## Films with (110) faces and their calculated surface energy and minimum direct gap

The entries in the table are the surface energy and minimum direct gap of 7 films with (110) faces, computed with AM05 in SIESTA 5.4.2.

```
crystal       crystal structure    film  surface energy (J/m²)  minimum direct gap (eV)
YSc2N3(110)              I4/mmm   4.6 Å                   1.12                      0.3
InN(110)            zinc blende  16.1 Å                   1.36                      0.3
Ba2PtH6(110)               Cmce  10.9 Å                   0.53                      2.1
RbNaHI(110)                P4mm   6.1 Å                   0.09                      3.6
ZrNF(110)          half-Heusler   3.6 Å                   0.61                      3.6
NaBr(110)             rock salt   6.3 Å                   0.29                      3.7
Li2ClF(110)              P4/mmm  21.2 Å                  -0.22                      6.6
```

Of the crystals listed, InN(110) has the highest surface energy, 1.36 J/m², and Li2ClF(110) the lowest, -0.22 J/m². There is a general tendency in the table for the surface energy to be lower when the minimum direct gap is larger. ZrNF(110) and Ba2PtH6(110) go against this trend. ZrNF(110) has the larger minimum direct gap of the two (3.6 eV against 2.1 eV), yet its surface energy, 0.61 J/m², is higher than that of Ba2PtH6(110), 0.53 J/m². Among the entries, 3 crystals contain nitrogen. Their surface energy averages 1.03 J/m², while the others average 0.17 J/m².